## Films with (110) faces: ionisation energy and surface energy

Here we have calculated the ionisation energy and surface energy for 10 films with (110) faces, using PBEsol as the method and GPAW 26.7.0 as the program, and collected the results in a table.

| crystal | crystal structure | film | ionisation energy (eV) | surface energy (J/m²) |
|---|---|---|---|---|
| CsCl(110) | rock salt | 9.8 Å | 5.54 | 0.20 |
| CsF(110) | rock salt | 10.5 Å | 5.17 | 0.27 |
| AgCl(110) | rock salt | 3.9 Å | 6.04 | 0.31 |
| InBi(110) | zinc blende | 11.9 Å | 4.14 | 0.34 |
| ZnTe(110) | zinc blende | 6.4 Å | 5.22 | 0.36 |
| Sr2Si(110) | Pnma | 4.3 Å | 2.30 | 0.54 |
| CdGeAs2(110) | I-42d | 6.3 Å | 5.10 | 0.59 |
| LuPO4(110) | I4_1/amd | 4.8 Å | 7.52 | 0.97 |
| ZnO(110) | zinc blende | 8.0 Å | 5.99 | 1.06 |
| InN(110) | zinc blende | 3.5 Å | 5.51 | 1.23 |

If we sort the table by ionisation energy, LuPO4(110) comes out on top with 7.52 eV, and Sr2Si(110) sits at the bottom with 2.30 eV. It is worth checking whether the ionisation energy and the surface energy are related, but in this table there is no clear connection between them.